Work function and surface energy for films with (001) faces: calculated values

For 9 films with (001) faces, the work function and surface energy were calculated with LDA, using GPAW 26.7.0, and are collected in the following table.

```
crystal     crystal structure    film  work function (eV)  surface energy (J/m²)
FeNi4(001)               Immm   6.1 Å                4.98                    3.0
AlRu(001)               P2_13   9.5 Å                4.75                    2.5
TiSi2(001)               Fddd   4.2 Å                4.23                    2.1
Ti2N(001)            I4_1/amd   4.4 Å                3.55                    2.1
RhSn(001)               P2_13   7.6 Å                4.69                    1.3
Al(001)                   fcc  22.1 Å                4.41                    1.2
Al5Cu(001)               P2/m  20.0 Å                4.21                    0.9
LiCd(001)               Fd-3m  11.3 Å                3.59                    0.9
ZrS(001)               P4/nmm  10.7 Å                3.55                    0.5
```

The surface energy ranges from 0.5 J/m² for ZrS(001) to 3.0 J/m² for FeNi4(001). A tendency can be seen for the work function to be larger where the surface energy is higher. This does not hold for Ti2N(001) and Al(001). The surface energy of Ti2N(001) is higher (2.1 J/m² against 1.2 J/m²), but its work function is smaller, at 3.55 eV against 4.41 eV.